### Calculated minimum direct gap and ionisation energy for films that contain aluminium

For 13 films that contain aluminium, the table gives minimum direct gap and ionisation energy. Everything in it was computed with r2SCAN+D3(BJ) in VASP. For the geometries, I used structures that had already been relaxed with PBEsol, a different method.

```
crystal          crystal structure                     film  minimum direct gap (eV)  ionisation energy (eV)
Al4C3(11-20)                  R-3m                    5.0 Å                      0.6                     4.8
Al2CS(11-20)                  P3m1                    8.6 Å                      1.7                     4.8
Al2BAs3(010)                     –  11 Å, As at the surface                      1.1                     4.8
Al2InSbAs2(010)               Imm2                    8.5 Å                      1.2                     4.9
Al2BAs2P(010)                    –   11 Å, P at the surface                      1.1                     4.9
Al3GaSb4(11-20)                R3m                   10.9 Å                      1.2                     5.0
Al5Sb4As(11-20)                R3m                    8.6 Å                      1.4                     5.2
Al2SbP(11-20)                 P3m1                    8.2 Å                      1.5                     5.3
Al2InAsP2(010)                Imm2                   12.0 Å                      1.8                     5.5
AlInAsP(11-20)                P3m1                    8.2 Å                      2.1                     5.7
AlAs(11-20)               wurtzite                   10.0 Å                      2.1                     5.7
AlN(10-10)                wurtzite                   13.5 Å                      3.3                     5.9
AlP(110)               zinc blende                    7.7 Å                      2.1                     6.1
```

Going up in ionisation energy, the minimum direct gap mostly goes up as well: a higher ionisation energy tends to come with a larger minimum direct gap. One exception is Al3GaSb4(11-20) compared with Al2CS(11-20): the ionisation energy of Al3GaSb4(11-20) is higher (5.0 eV against 4.8 eV), but its minimum direct gap is smaller, at 1.2 eV against 1.7 eV. At the top end for minimum direct gap is AlN(10-10) with 3.3 eV. At the bottom is Al4C3(11-20) with 0.6 eV.